# Calculated band gap, volume per atom and density of crystals of space group P2/m that contain germanium

The table below lists the band gap, volume per atom and density of 8 crystals of space group P2/m that contain germanium, as calculated with PBEsol in VASP. The values of mean atomic mass were taken from the formulas and are not outputs of the calculations.

```
crystal	mean atomic mass (u)	band gap (eV)	volume per atom (Å³)	density (g/cm³)
Ru5Si3Ge2	73.49	0.0	12.820	9.52
WGe4PbO8	57.83	0.0	15.865	6.05
TiTa2VGe4	93.90	0.0	16.806	9.28
Ti8Si5Ge3	46.33	0.0	14.720	5.23
Hf4Si3Ge	108.86	0.0	17.272	10.47
GeSn3O8	46.40	0.9	11.500	6.70
TiGe4SnO8	41.79	0.9	14.001	4.96
TiGe3O8	32.81	1.3	9.674	5.63
```

At 17.272 Å³, the volume per atom of Hf4Si3Ge is the largest in this set. That of TiGe3O8, at 9.674 Å³, is the smallest. The data indicate that volume per atom and band gap tend to move in opposite directions. A larger volume per atom is mostly accompanied by a smaller band gap. The tendency is not followed by TiGe4SnO8 and Ru5Si3Ge2. Here TiGe4SnO8 has the larger volume per atom, 14.001 Å³ compared with 12.820 Å³, while its band gap of 0.9 eV is larger than the value of 0.0 eV for Ru5Si3Ge2. Averaged over the 4 crystals that contain oxygen, the volume per atom is 12.760 Å³. For the others, the average is 15.405 Å³.